This screening covered 16 crystals that contain zinc. Their Debye temperature, Poisson's ratio and volume per atom were computed with SevenNet-0+D3(BJ) in SevenNet and are collected in the table.

```
crystal               elastic Debye temperature (K)  Poisson's ratio  volume per atom (Å³)
Zn2CdHgTe2Se2 (Cmm2)                         151.02           0.3899                 28.56
ZnIn2Se4 (Aem2)                              185.49           0.3118                 26.77
Mg3ZnCd2Se6 (P1)                             208.28           0.3643                 26.27
Zn5HgSe2S4 (Cm)                              249.07           0.3495                 21.50
ZnCd2O3 (Imm2)                               255.89           0.4077                 15.02
ZnGa2Se2S2 (Cmm2)                            265.21           0.2930                 22.11
ZnAlGaSiAs4 (I-4)                            273.46           0.3392                 22.26
SrZnNF (P4/nmm)                              319.79           0.3148                 14.02
Zn3CdO4 (Cm)                                 323.17           0.3909                 13.19
ZnO (P4_2/mnm)                               333.13           0.3967                 12.70
Mg2Zn2CdO5 (R3m)                             367.83           0.3786                 12.90
Zn2GeSnO6 (R3)                               374.71           0.3879                 10.88
ZnCdSiGeO6 (R3)                              447.39           0.3570                 10.35
MgSc4ZnO8 (F-43m)                            576.70           0.3151                 11.99
Mg4ZnCdO6 (P-3m1)                            588.09           0.2892                 10.08
Mg8ZnCdO10 (C2/m)                            666.29           0.2648                  9.83
```

Zn2CdHgTe2Se2 has the largest volume per atom in the set, at 28.56 Å³, while the smallest volume per atom belongs to Mg8ZnCdO10, at 9.83 Å³. There is a general trend for the Debye temperature to fall as the volume per atom rises, although it does not hold for every crystal. Compare ZnAlGaSiAs4 and Zn5HgSe2S4. The volume per atom of ZnAlGaSiAs4 (22.26 Å³) is larger than that of Zn5HgSe2S4 (21.50 Å³), but the Debye temperature of ZnAlGaSiAs4 (273.46 K) is higher than that of Zn5HgSe2S4 (249.07 K). Mean volume per atom: 25.04 Å³ for the 5 crystals that contain selenium, 13.02 Å³ for all others.